### Computed values of mean nearest-neighbour distance, formation energy and minimum direct gap for crystals of space group P3m1

Calculated values of mean nearest-neighbour distance, formation energy and minimum direct gap are given below for 15 crystals of space group P3m1. All were obtained with AM05 using Quantum ESPRESSO.

| crystal | mean nearest-neighbour distance (Å) | formation energy (eV/atom) | minimum direct gap (eV) |
|---|---|---|---|
| LaLuO3 | 2.24 | −3.4369 | 4.555 |
| LaYO3 | 2.31 | −3.4160 | 4.438 |
| La2LuYO6 | 2.31 | −3.4052 | 3.567 |
| LaAlO3 | 2.04 | −2.6966 | 2.556 |
| Ca2PI | 2.91 | −1.3665 | 2.178 |
| Ca2AsI | 2.96 | −1.3659 | 2.125 |
| Ca2SbI | 3.09 | −1.2352 | 1.954 |
| MgCdS2 | 2.48 | −0.9544 | 1.928 |
| MgHgS2 | 2.49 | −0.7233 | 0.725 |
| Mg2Hg2SeS3 | 2.51 | −0.6895 | 0.492 |
| ZnSiN2 | 1.78 | −0.5055 | 0.731 |
| Al4As3P | 2.43 | −0.4191 | 1.698 |
| MgBeCd2Te4 | 2.68 | −0.4104 | 1.259 |
| Al4SbAs3 | 2.49 | −0.2881 | 0.581 |
| MgBeHg2Te4 | 2.68 | −0.2823 | 0.243 |

Where the formation energy is higher, the minimum direct gap is, as a rule, smaller. This tendency is not followed by Al4As3P and MgHgS2. Although Al4As3P has the higher formation energy (−0.4191 eV/atom against −0.7233 eV/atom), its minimum direct gap is larger (1.698 eV against 0.725 eV). When the 4 crystals that contain lanthanum are taken separately, their mean formation energy is −3.2387 eV/atom, against −0.7491 eV/atom for all others.

It cannot be concluded from calculations of this kind that all of these crystals can be made. Some exist only on paper.